The distance to the site's neighbours, change in volume per atom and gap between filled and empty levels of aluminium-doped crystals that contain phosphorus

Listed below are 13 aluminium-doped crystals that contain phosphorus together with their distance to the site's neighbours, change in volume per atom and gap between filled and empty levels, as calculated with PBEsol using VASP 6.6.1.

\begin{tabular}{lrrrrr}
\hline
crystal & crystal structure & defect & mean distance to neighbours (Å) & change in volume (\%) & gap between filled and empty levels (eV) \\
\hline
Ga4In3P7 & Cm & Al-doped, cell of 28 atoms & 2.38 & -1.6 & 1.258 \\
CdP2 & I4\_122 & Al-doped, cell of 24 atoms & 2.47 & -1.4 & 0.000 \\
Zn3P2S8 & P-4n2 & Al-doped, cell of 26 atoms & 2.28 & -0.4 & 0.000 \\
GaB4P2N3 & R3m & Al-doped, cell of 40 atoms & 1.82 & -0.4 & 0.000 \\
Ga4In2As5P & Pmm2 & Al-doped, cell of 24 atoms & 2.44 & 0.0 & 0.302 \\
Li2ZnCdP2 & R3m & Al-doped, +2\% biaxial strain in the (0001) plane, cell of 24 atoms & 2.48 & 0.1 & 0.000 \\
GaP & I-4m2 & Al-doped, +2.4\% biaxial strain in the (001) plane, cell of 32 atoms & 2.38 & 0.1 & 1.104 \\
Ga5As3P2 & R3m & Al-doped, cell of 30 atoms & 2.41 & 0.1 & 0.927 \\
Ga3InB2P6 & P3m1 & Al-doped, cell of 36 atoms & 2.31 & 0.1 & 0.158 \\
GaInP2 & I-42d & Al-doped, cell of 32 atoms & 2.37 & 0.2 & 1.172 \\
Ga3AsP2 & P3m1 & Al-doped, cell of 24 atoms & 2.38 & 0.2 & 1.193 \\
Ga3SbAsP & Imm2 & Al-doped, cell of 30 atoms & 2.51 & 0.2 & 0.325 \\
Li4Zn4As3P & P-43m & Al-doped, cell of 24 atoms & 2.51 & 1.1 & 0.000 \\
\hline
\end{tabular}

Within this set, the change in volume per atom does not follow the gap between filled and empty levels in any clear way.